## Point defects in crystals that contain tin: maximum atomic spin moment and change in volume per atom

The following values are calculated, not measured: maximum atomic spin moment and change in volume per atom for 8 point defects in crystals that contain tin, obtained with rev-vdW-DF2 in VASP.

\begin{tabular}{lrrrr}
\hline
crystal & crystal structure & defect & max. spin moment of an atom (μB) & change in volume (\%) \\
\hline
HfSnSe2S2 & P3m1 & Fe-doped, cell of 24 atoms & 1.6 & -3.05 \\
VSnSe2S2 & P-3m1 & In-doped, cell of 24 atoms & 1.1 & -2.64 \\
GeSnSe2 & Pmn2\_1 & 25\% Al & 0.1 & -2.30 \\
SnS2 & CdI2 type & V-doped, cell of 27 atoms & 1.0 & -2.28 \\
MgSnO3 & R3m & Al-doped, +2\% biaxial strain in the (0001) plane, cell of 35 atoms & 0.2 & -2.20 \\
SnSe & Pnma & 12.5\% Al & 0.1 & -2.19 \\
SnCl2 & Pnma & 25\% Al & 0.2 & -0.47 \\
NbSnS4 & P3m1 & V-doped, cell of 24 atoms & 1.6 & -0.25 \\
\hline
\end{tabular}

Of the crystals listed, V-doped NbSnS4 has the largest change in volume per atom, at -0.25 %, while Fe-doped HfSnSe2S2 has the smallest, at -3.05 %. The maximum atomic spin moment and the change in volume per atom vary largely independently of each other in these data. Of the crystals listed, 4 contain selenium. Their mean change in volume per atom is -2.54 %, while the others have a mean of -1.30 %.